Using the unnamed code at the PBEsol level, the band gap, volume per atom and density were worked out for 9 crystals with the zinc-blende structure, as the table shows. No calculation was needed for the mean atomic mass, which followed from each formula.

```
crystal  band gap (eV)  volume per atom (Å³)  mean atomic mass (u)  density (g/cm³)
TiB                0.0                 14.77                    29             3.30
YP                 1.5                 30.13                    60             3.30
VS                 0.0                 18.32                    42             3.76
KI                 4.0                 60.48                    83             2.28
SnS                0.0                 33.04                    75             3.79
CaO                3.3                 17.36                    28             2.68
KBr                4.3                 48.85                    60             2.02
YAs                1.5                 32.63                    82             4.17
CsCl               4.5                 56.15                    84             2.49
```

Where the density was higher, the band gap was usually smaller. The tendency did not hold for YAs and TiB. Although YAs had the higher density, 4.17 g/cm³ against 3.30 g/cm³, its band gap was larger (1.5 eV against 0.0 eV).

With PBEsol, band gaps usually come out smaller than the measured ones.